Listed below are 11 crystals that contain niobium, each with its elastic constant C44 and elastic constant C33 as calculated with PBEsol in VASP 6.6.1.

| crystal | structure | C44 (GPa) | C33 (GPa) |
|---|---|---|---|
| Nb2WCN2 | P-6m2 | 215 | 743 |
| NbCuPtRu | P4mm | 89 | 430 |
| SrCaNb2O6 | P4/mmm | 47 | 390 |
| NbSi3C4 | P-4m2 | 95 | 343 |
| Nb2Si2CN | P4mm | 132 | 339 |
| NbSiC2 | P-4m2 | 54 | 318 |
| TaNb2CN2 | P-6m2 | 179 | 820 |
| NbMnC2 | P6_3/mmc | 239 | 729 |
| NbPtMo2 | P4/mmm | 130 | 299 |
| NbTe4 | P4/mcc | 12 | 81 |
| TaNbN2 | P-3m1 | 284 | 828 |

A higher elastic constant C44 is, for the most part, accompanied by a higher elastic constant C33. An exception appears with NbPtMo2 and SrCaNb2O6. Although NbPtMo2 has the higher elastic constant C44 (130 GPa against 47 GPa), its elastic constant C33 of 299 GPa is lower than the 390 GPa of SrCaNb2O6. Nb2Si2CN and NbCuPtRu likewise run against the tendency, since Nb2Si2CN combines a higher elastic constant C44 (132 GPa versus 89 GPa for NbCuPtRu) with an elastic constant C33 of 339 GPa, which is lower than the 430 GPa found for NbCuPtRu. Across the table, the elastic constant C33 is highest for TaNbN2 (828 GPa) and lowest for NbTe4 (81 GPa). Among the 4 crystals that contain nitrogen, the mean elastic constant C33 is 682 GPa, compared with 370 GPa for the remaining ones.